The table below lists the densities of states near the Fermi level of 9 crystals of two elements, calculated with r2SCAN in GPAW. Relaxation of the crystal structures had been carried out with PBEsol beforehand. No calculation is behind the mean atomic mass. It is fixed by the formula.

```
crystal   structure  mean atomic mass (u)  DOS within 0.2 eV of the Fermi level (states/eV per atom)
NbIr3    Cu3Au type                167.39                                                      0.341
Ta3Sn         Pm-3n                165.39                                                      1.086
TiW4           C2/m                156.65                                                      0.607
CrPt         P4/mmm                123.54                                                      1.001
RhMo           R-3m                 99.43                                                      0.857
NbGa3        I4/mmm                 75.52                                                      0.133
Ti3Sb         Pm-3n                 66.34                                                      1.525
AlGa           R-3m                 48.35                                                      0.373
Si5C3         P-4m2                 22.06                                                      0.198
```

At the top of the density of states near the Fermi level range sits Ti3Sb with 1.525 states/eV per atom. At the bottom is NbGa3 with 0.133 states/eV per atom. In this set, knowing the mean atomic mass of a crystal says little about its density of states near the Fermi level.